Calculations with PBE in VASP gave the formation energy and density of 12 crystals that contain arsenic, which are listed here.

```
crystal,formation energy (eV/atom),density (g/cm³)
GaTlAsP (Pmm2),-0.0684,6.071
ZnSiAs2 (R3m),-0.0957,4.467
YAl2InAs4N8 (Cm),-0.0966,4.921
Ga5Sb2As3 (R3m),-0.2400,5.167
Ga3SbAsP (Imm2),-0.2596,4.899
AlIn7As8 (P-42m),-0.2677,5.157
Al4Sb2AsP (P1),-0.3121,3.659
Al3In2As4N (Cm),-0.3232,4.559
Na2TaNbAs4 (C2/m),-0.4142,6.136
Al4Ga3InAs2P6 (Cm),-0.4570,3.593
Ta4AsP3 (Cm),-0.8387,11.345
Ba3Cd2As4 (C2/m),-0.8442,5.625
```

The density ranges from 3.593 g/cm³ for Al4Ga3InAs2P6 to 11.345 g/cm³ for Ta4AsP3. The density and the formation energy show no clear relation in this table.